The table below lists the minimum direct gap, electron affinity and ionisation energy of 9 films with (110) faces that contain oxygen, all calculated with PBE in CP2K. Before these calculations, all structures had been relaxed with PBEsol.

```json
[
  {"crystal": "GeSnO4(110)", "crystal structure": "I4_1md", "film": "4.6 Å", "minimum direct gap (eV)": 2.0, "electron affinity (eV)": 6.209, "ionisation energy (eV)": 8.2},
  {"crystal": "TaBO4(110)", "crystal structure": "I4_1/amd", "film": "4.4 Å", "minimum direct gap (eV)": 3.1, "electron affinity (eV)": 5.003, "ionisation energy (eV)": 8.0},
  {"crystal": "Zn2SiO4(110)", "crystal structure": "I-42d", "film": "5.0 Å", "minimum direct gap (eV)": 2.8, "electron affinity (eV)": 4.834, "ionisation energy (eV)": 7.6},
  {"crystal": "V2Cd2O7(110)", "crystal structure": "C2/m", "film": "10.9 Å", "minimum direct gap (eV)": 2.8, "electron affinity (eV)": 4.541, "ionisation energy (eV)": 7.2},
  {"crystal": "HfTiO4(110)", "crystal structure": "I4_1md", "film": "4.7 Å", "minimum direct gap (eV)": 3.9, "electron affinity (eV)": 3.968, "ionisation energy (eV)": 7.8},
  {"crystal": "Mg3Zn2O5(110)", "crystal structure": "I4/mmm", "film": "8.5 Å", "minimum direct gap (eV)": 2.5, "electron affinity (eV)": 2.792, "ionisation energy (eV)": 4.9},
  {"crystal": "MgO(110)", "crystal structure": "–", "film": "10 Å, Mg at the surface", "minimum direct gap (eV)": 2.0, "electron affinity (eV)": 2.727, "ionisation energy (eV)": 4.8},
  {"crystal": "ZrHfO4(110)", "crystal structure": "I4_1/a", "film": "5.4 Å", "minimum direct gap (eV)": 2.9, "electron affinity (eV)": 2.382, "ionisation energy (eV)": 5.3},
  {"crystal": "YNbO4(110)", "crystal structure": "C2/c", "film": "9.5 Å", "minimum direct gap (eV)": 3.5, "electron affinity (eV)": 1.814, "ionisation energy (eV)": 5.3}
]
```

The ionisation energy and the electron affinity follow each other fairly well. A higher ionisation energy usually means a larger electron affinity. Compare YNbO4(110) with MgO(110): the ionisation energy is higher for YNbO4(110) (5.3 eV against 4.8 eV), while the electron affinity is smaller (1.814 eV against 2.727 eV). The largest electron affinity belongs to GeSnO4(110) and the smallest electron affinity to YNbO4(110), with 6.209 eV and 1.814 eV respectively.